The calculations used PBE+D3(BJ) in the unnamed code and cover 14 point defects in crystals that contain bismuth. For each, the table gives the distance to the site's neighbours and change in volume per atom.

```
crystal       crystal structure                                                               defect  mean distance to neighbours (Å)  change in volume (%)
Bi3Te2S                   P-3m1                                            O-doped, cell of 36 atoms                           2.3348                -1.746
BiI                         P-1                                            S-doped, cell of 32 atoms                           2.6352                -2.432
BiSb3Te3S3                  R3m                                           Ge-doped, cell of 30 atoms                           2.6388                -1.638
Bi2Se3                     R-3m                                                              4.76% P                           2.7282                -1.083
BiSb3Te4S2                  R3m                                            P-doped, cell of 30 atoms                           2.7789                -1.221
Bi3Sb3Te5Se4                 P1                                           As-doped, cell of 30 atoms                           2.8295                -1.736
BiSbSe3                     R3m                   7.69% Cd, −0.5% biaxial strain in the (0001) plane                           2.8786                 0.133
Bi3SbTe3Se3                  Cm                                           Sn-doped, cell of 30 atoms                           3.0204                -0.764
Bi3SbTe5Se                   P1                                           Sn-doped, cell of 30 atoms                           3.0618                -1.188
Bi3SbTe6                    R3m                                                             16.7% Sn                           3.0982                -1.366
BiSbTe2Se                    Cm                                           Pb-doped, cell of 30 atoms                           3.1470                -0.389
BiSb3Te6                     P1                                           Cl-doped, cell of 30 atoms                           3.1829                -0.498
Bi8TeSe3                   P3m1                                           Sn-doped, cell of 48 atoms                           3.2014                -0.564
PdBi2                    I4/mmm  As-doped, −1.2% biaxial strain in the (001) plane, cell of 27 atoms                           3.2932                -0.941
```

On the whole, the distance to the site's neighbours and the change in volume per atom rise together, with a larger distance to the site's neighbours mostly matching a larger change in volume per atom. The tendency does not hold for As-doped PdBi2 and BiSbSe3 with 7.69% Cd. Although As-doped PdBi2 has a larger distance to the site's neighbours, 3.2932 Å compared with 2.8786 Å, its change in volume per atom of -0.941 % is smaller than the 0.133 % of BiSbSe3 with 7.69% Cd. Averaged over the 3 crystals that contain sulfur, the distance to the site's neighbours is 2.5842 Å, against 3.0069 Å for the rest.